We calculated mean nearest-neighbour distance, Young's modulus and elastic constant C44 for 14 crystals that contain germanium. The runs used PET-OMat-S in UPET. Results are in the table.

```
crystal,mean nearest-neighbour distance (Å),Young's modulus (GPa),C44 (GPa)
GeSn4Te5 (R-3m),3.1488,55.0,38.86
GeBi2Te2Se2 (R-3m),2.9595,43.1,23.56
Ge2SnPb (P3m1),2.7260,57.2,20.15
GeS (rock salt),2.7188,93.9,23.31
Nb2Ge (CdI2 type),2.6675,83.8,46.25
Si4Ge3Sn5 (P3m1),2.5431,76.6,26.59
CaCoNiGe2 (I-4m2),2.5128,99.6,54.24
CoNiGe4 (P4/mmm),2.4507,94.9,32.20
Si3Ge (P3m1),2.3848,135.8,48.53
VCo6Si3Ge3 (P6mm),2.3783,265.6,97.53
Ti6CrGeC4 (P-6m2),2.2191,265.3,91.00
Si3Ge3SnC (R3m),2.1900,115.0,38.93
GeB4 (R-3m),1.8659,252.5,89.44
GeO2 (R32),1.7606,40.4,24.95
```

The Young's modulus of VCo6Si3Ge3 is the highest in the set (265.6 GPa). The Young's modulus of GeO2 is the lowest (40.4 GPa). Sorting by elastic constant C44 roughly sorts by Young's modulus too. A higher elastic constant C44 mostly means a higher Young's modulus. GeSn4Te5 and GeS do not fit. With 38.86 GPa against 23.31 GPa, GeSn4Te5 has the higher elastic constant C44. Its Young's modulus, 55.0 GPa, is nonetheless lower than that of GeS, 93.9 GPa.